For 17 crystals of four elements, the table gives the minimum direct gap and effective hole mass as we calculate them with MS2, using GPAW. A relaxation with PBE provides the crystal structures for these calculations. The mean atomic mass does not come from the calculations: it follows from the formula.

```
crystal       structure  mean atomic mass (u)  minimum direct gap (eV)  hole mass (mₑ)
RbSnIBr2         P4/mmm                 98.18                      0.3            0.05
MgZnCdTe3          P3m1                 97.48                      1.2            0.27
Mg3Zn2CdTe6        P3m1                 90.14                      1.4            0.38
RbGeIBr2         P4/mmm                 88.96                      0.5            0.06
Mg5HgTe4Se2        P3m1                 82.54                      1.0            0.28
Ga4In4As3P5          Cm                 69.86                      0.7            0.13
AlGa6As5P2           Cm                 62.99                      1.2            0.17
Ba2TiPbO6          Amm2                 62.57                      1.4            0.59
GaCuAsCl     I2_12_12_1                 60.91                      0.5            0.91
AlGa5As3P3           Pm                 57.77                      1.5            0.21
Sr3CaPtO6          R-3c                 54.00                      2.7            1.78
Al3InAs2P2           Pm                 50.94                      1.4            0.26
AlGaInP3           Imm2                 50.74                      1.9            0.27
MgZnCdS3           P3m1                 49.71                      2.1            0.51
MgCdSn2O6            R3                 47.01                      1.9            2.23
NaLi4Ag3S4        P-43m                 41.88                      1.3            0.53
ZrTi2SnO8          Imm2                 36.14                      2.2            2.01
```

Of all entries, Sr3CaPtO6 shows the largest minimum direct gap (2.7 eV) and RbSnIBr2 the smallest minimum direct gap (0.3 eV). In most cases, a higher mean atomic mass goes with a smaller minimum direct gap. Mg3Zn2CdTe6 and GaCuAsCl go against this tendency. The mean atomic mass of Mg3Zn2CdTe6 is higher (90.14 u against 60.91 u), yet its minimum direct gap is larger (1.4 eV against 0.5 eV). A second exception involves Sr3CaPtO6 and NaLi4Ag3S4: Sr3CaPtO6 has the higher mean atomic mass (54.00 u against 41.88 u), yet its minimum direct gap is larger than that of NaLi4Ag3S4 (2.7 eV against 1.3 eV). For the remaining crystals the mean minimum direct gap is 1.2 eV, while for the 4 that contain oxygen it is 2.0 eV.